Calculated density and volume per atom for a set of crystals that contain zinc

This table gives calculated values of the density and volume per atom for 16 crystals that contain zinc. The calculations used r2SCAN and were carried out in VASP. The mean atomic mass requires no calculation of the crystal, since it is fixed by the chemical formula.

```
crystal	structure	mean atomic mass (u)	density (g/cm³)	volume per atom (Å³)
HgZnTe2	P-4m2	130.3	6.8	31.87
ZnPb3	P6_3/mmc	171.7	10.3	27.77
La3ZnAg2	P-3m1	116.3	7.0	27.42
Zn4TeSe2S	P-42m	72.4	5.2	23.27
Y3Zn2Ag	P-3m1	84.2	6.1	23.08
Ca3ZnO	Pm-3m	40.3	3.0	22.31
MgZn4S5	I-4	44.6	3.7	20.16
ZnHgSeS	P4/mmm	94.3	7.8	20.16
ZnCu2GeS4	P1	49.2	4.4	18.53
ZnS	rock salt	48.7	5.0	16.23
HfZn2	cubic Laves	103.1	10.7	16.06
V3Zn	Cu3Au type	54.6	6.7	13.43
Zn5Ni4Ag	P4/mmm	67.0	8.9	12.43
KNbZnWO6	F-43m	47.7	6.4	12.31
ZnGaNO	Pmc2_1	41.3	5.8	11.72
MgZn3O4	Pm-3m	35.6	6.1	9.65
```

The values of the volume per atom span the interval between 9.65 Å³, found for MgZn3O4, and 31.87 Å³, found for HgZnTe2. A larger volume per atom is, for the most part, accompanied by a higher mean atomic mass. One deviation concerns Ca3ZnO and Zn5Ni4Ag. The volume per atom is larger for Ca3ZnO, at 22.31 Å³ against 12.43 Å³, but the mean atomic mass of Ca3ZnO, 40.3 u, is lower than that of Zn5Ni4Ag, 67.0 u. The crystals ZnPb3 and La3ZnAg2 are almost equal in volume per atom (27.77 Å³ and 27.42 Å³) but distinctly different in mean atomic mass (171.7 u and 116.3 u).